Films with (001) faces: net spin moment per atom and density of states near the Fermi level

For 12 films with (001) faces the calculated net spin moment per atom and density of states near the Fermi level are given below. The calculations used LDA and were run in SIESTA. These calculations start from structures relaxed earlier with PBEsol.

```
crystal,crystal structure,film,net moment per atom (μB),DOS within 0.2 eV of the Fermi level (states/eV per atom)
GaMo4S8(001),F-43m,14.5 Å,0.00,0.5
CoRuSi2(001),P2_1,13.7 Å,0.04,0.6
V4GaS8(001),F-43m,14.4 Å,0.09,0.7
CoRuSiGe(001),P2_1,14.1 Å,0.12,0.8
Fe2MoB4(001),Immm,12.5 Å,0.29,0.6
CoRu(001),Cmcm,11.7 Å,0.30,1.5
AlCoRu(001),Cmcm,10.6 Å,0.57,1.3
CoPtRh2(001),–,"8 Å, Pt at the surface",0.65,1.4
Co2NiCu2(001),Immm,18.6 Å,0.71,1.2
CoNiRh2(001),–,"8 Å, Ni at the surface",0.85,1.6
CoPt(001),–,"9 Å, Pt at the surface",1.13,1.3
Co5Ni(001),P2/m,6.0 Å,1.49,1.4
```

Of all entries, CoNiRh2(001) shows the highest density of states near the Fermi level (1.6 states/eV per atom) and GaMo4S8(001) the lowest (0.5 states/eV per atom). Broadly, a higher density of states near the Fermi level comes with a larger net spin moment per atom in this table, although the pattern is not strict. The tendency does not hold for CoRu(001) and CoPt(001). Although CoRu(001) has the higher density of states near the Fermi level, 1.5 states/eV per atom compared with 1.3 states/eV per atom, its net spin moment per atom of 0.30 μB is smaller than the 1.13 μB of CoPt(001).